The table lists net spin moments per atom for 13 crystals of space group P3m1 that contain sulfur, calculated with optB88-vdW in VASP. Relaxation was done separately, with PBE+D3(BJ), ahead of these calculations. The atomic mass column is taken from the formula and was not calculated.

```
crystal     mean atomic mass (u)  net moment per atom (μB)
NbReSe2S2                     84                      0.00
Ti2VMoS8                      42                      0.06
VW3Se6S2                      95                      0.07
ReWSeS3                       91                      0.09
VMoSe2S2                      61                      0.13
V2Mo2SeS7                     50                      0.13
VMoSeS3                       54                      0.14
VWSeS3                        68                      0.14
Zr3V2Se8S2                    71                      0.14
Hf3V2Se8S2                    89                      0.14
V2Sn3Se8S2                    77                      0.15
VSnSe2S2                      65                      0.17
VReSeS3                       69                      0.18
```

The net spin moment per atom and the mean atomic mass show no clear relation in this table. Of all entries, VReSeS3 has the largest net spin moment per atom at 0.18 μB, while NbReSe2S2 has the smallest at 0.00 μB.

Some of these crystals exist only on paper, and the calculations do not tell which of them can be made.